With PBE in VASP 6.6.1, the distance to the site's neighbours, change in volume per atom and maximum gap near the Fermi level were calculated for 9 point defects in crystals that contain magnesium, and the table collects the results.

\begin{tabular}{lrrrrr}
\hline
crystal & crystal structure & defect & mean distance to neighbours (Å) & change in volume (\%) & max. gap near the Fermi level (eV) \\
\hline
MgCdTeS & P3m1 & Ga-doped, +1\% biaxial strain in the (0001) plane, cell of 36 atoms & 2.58 & 0.1 & 0.70 \\
MgZnO2 & P3m1 & 16.7\% N, +0.8\% biaxial strain in the (0001) plane & 2.03 & 0.3 & 1.22 \\
Mg2BeCd2Te5 & R3m & 6.67\% As & 2.61 & -1.8 & 1.23 \\
MgCdSn2O6 & R3 & Sb-doped, cell of 40 atoms & 2.07 & 0.9 & 1.40 \\
MgCdSeS & P3m1 & Ag-doped, cell of 36 atoms & 2.58 & -0.4 & 1.50 \\
Mg2SeS & P3m1 & P-doped, cell of 36 atoms & 2.53 & -0.2 & 2.21 \\
Mg2ScGa3O8 & Cm & Ge-doped, cell of 28 atoms & 1.89 & 1.1 & 2.22 \\
Mg3Zn2O5 & C2/m & Ga-doped, cell of 30 atoms & 2.12 & 1.8 & 2.29 \\
Mg4ZnO5 & R-3m & Li-doped, cell of 40 atoms & 2.17 & -0.4 & 3.30 \\
\hline
\end{tabular}

Where the change in volume per atom is larger, the distance to the site's neighbours is mostly smaller. A counterexample is Ga-doped MgCdTeS, whose change in volume per atom of 0.1 % is larger than the −0.4 % of Li-doped Mg4ZnO5, while its distance to the site's neighbours, 2.58 Å, is larger than the 2.17 Å found for Li-doped Mg4ZnO5. Ga-doped Mg3Zn2O5 likewise departs from the trend. With a larger change in volume per atom than MgZnO2 with 16.7% N (1.8 % against 0.3 %), it has a distance to the site's neighbours that is larger, 2.12 Å against 2.03 Å. At the extremes of change in volume per atom stand Ga-doped Mg3Zn2O5 with 1.8 % and Mg2BeCd2Te5 with 6.67% As with −1.8 %. Among the crystals, 5 contain oxygen. Their mean change in volume per atom is 0.7 %, that of the others −0.6 %.